# Calculated maximum zone-centre phonon frequency without LO shift, shear modulus, density and bulk modulus of crystals that contain magnesium

Calculations with SevenNet-l3i5+D3(BJ) in SevenNet supply the maximum zone-centre phonon frequency without LO shift, shear modulus, density and bulk modulus of 17 crystals that contain magnesium, and these values make up the table below.

```json
[
  {"crystal": "MgCd3Te2Se2", "structure": "P3m1", "max. phonon at Γ, no LO shift (cm⁻¹)": 253, "shear modulus (GPa)": 11.07, "density (g/cm³)": 5.2, "bulk modulus (GPa)": 42.6},
  {"crystal": "MgHgTeSe", "structure": "R3m", "max. phonon at Γ, no LO shift (cm⁻¹)": 262, "shear modulus (GPa)": 11.66, "density (g/cm³)": 5.8, "bulk modulus (GPa)": 41.6},
  {"crystal": "Mg2ZnHgSe4", "structure": "Cm", "max. phonon at Γ, no LO shift (cm⁻¹)": 288, "shear modulus (GPa)": 14.43, "density (g/cm³)": 5.0, "bulk modulus (GPa)": 50.2},
  {"crystal": "Mg2SbI", "structure": "R3m", "max. phonon at Γ, no LO shift (cm⁻¹)": 293, "shear modulus (GPa)": 8.41, "density (g/cm³)": 3.7, "bulk modulus (GPa)": 29.3},
  {"crystal": "Mg7HgSe2S6", "structure": "Cm", "max. phonon at Γ, no LO shift (cm⁻¹)": 381, "shear modulus (GPa)": 15.93, "density (g/cm³)": 3.2, "bulk modulus (GPa)": 55.8},
  {"crystal": "MgZn3HgS5", "structure": "R3m", "max. phonon at Γ, no LO shift (cm⁻¹)": 381, "shear modulus (GPa)": 21.12, "density (g/cm³)": 4.5, "bulk modulus (GPa)": 67.5},
  {"crystal": "Mg2PCl", "structure": "R3m", "max. phonon at Γ, no LO shift (cm⁻¹)": 461, "shear modulus (GPa)": 13.00, "density (g/cm³)": 2.0, "bulk modulus (GPa)": 52.9},
  {"crystal": "Mg3ZnF8", "structure": "Pmmm", "max. phonon at Γ, no LO shift (cm⁻¹)": 512, "shear modulus (GPa)": 45.74, "density (g/cm³)": 3.6, "bulk modulus (GPa)": 94.5},
  {"crystal": "MgZn3CdO5", "structure": "R3m", "max. phonon at Γ, no LO shift (cm⁻¹)": 598, "shear modulus (GPa)": 31.27, "density (g/cm³)": 5.3, "bulk modulus (GPa)": 126.9},
  {"crystal": "Mg3Zn2O5", "structure": "R-3m", "max. phonon at Γ, no LO shift (cm⁻¹)": 625, "shear modulus (GPa)": 86.09, "density (g/cm³)": 4.9, "bulk modulus (GPa)": 160.8},
  {"crystal": "MgSc2PbO6", "structure": "Imm2", "max. phonon at Γ, no LO shift (cm⁻¹)": 659, "shear modulus (GPa)": 61.11, "density (g/cm³)": 5.7, "bulk modulus (GPa)": 137.6},
  {"crystal": "Mg2TiSiO6", "structure": "R3", "max. phonon at Γ, no LO shift (cm⁻¹)": 725, "shear modulus (GPa)": 92.96, "density (g/cm³)": 3.8, "bulk modulus (GPa)": 187.5},
  {"crystal": "Mg2Ga2O5", "structure": "P2_1/m", "max. phonon at Γ, no LO shift (cm⁻¹)": 767, "shear modulus (GPa)": 47.24, "density (g/cm³)": 4.1, "bulk modulus (GPa)": 105.9},
  {"crystal": "LaMg2TaO6", "structure": "C2/m", "max. phonon at Γ, no LO shift (cm⁻¹)": 789, "shear modulus (GPa)": 40.17, "density (g/cm³)": 5.7, "bulk modulus (GPa)": 124.8},
  {"crystal": "Mg2GeSnO6", "structure": "Cc", "max. phonon at Γ, no LO shift (cm⁻¹)": 823, "shear modulus (GPa)": 36.74, "density (g/cm³)": 4.3, "bulk modulus (GPa)": 88.8},
  {"crystal": "MgZnH4O4", "structure": "C2/m", "max. phonon at Γ, no LO shift (cm⁻¹)": 3720, "shear modulus (GPa)": 38.75, "density (g/cm³)": 3.3, "bulk modulus (GPa)": 59.6},
  {"crystal": "CaMgH4O4", "structure": "C2/m", "max. phonon at Γ, no LO shift (cm⁻¹)": 3749, "shear modulus (GPa)": 31.79, "density (g/cm³)": 2.4, "bulk modulus (GPa)": 54.0}
]
```

A higher bulk modulus is generally accompanied by a higher shear modulus in this table. Consider, as a counterexample, MgZn3CdO5 and Mg3ZnF8. The bulk modulus is 126.9 GPa for MgZn3CdO5 and 94.5 GPa for Mg3ZnF8, whereas the shear modulus is 31.27 GPa and 45.74 GPa, so the shear modulus of MgZn3CdO5 is lower despite its higher bulk modulus. Consider, too, MgZn3HgS5 and CaMgH4O4. Here MgZn3HgS5 has the higher bulk modulus, 67.5 GPa against 54.0 GPa, while its shear modulus of 21.12 GPa is lower than that of CaMgH4O4 (31.79 GPa). If we separate the 9 crystals that contain oxygen from the rest, we find a mean bulk modulus of 116.2 GPa for them and of 54.3 GPa for the others.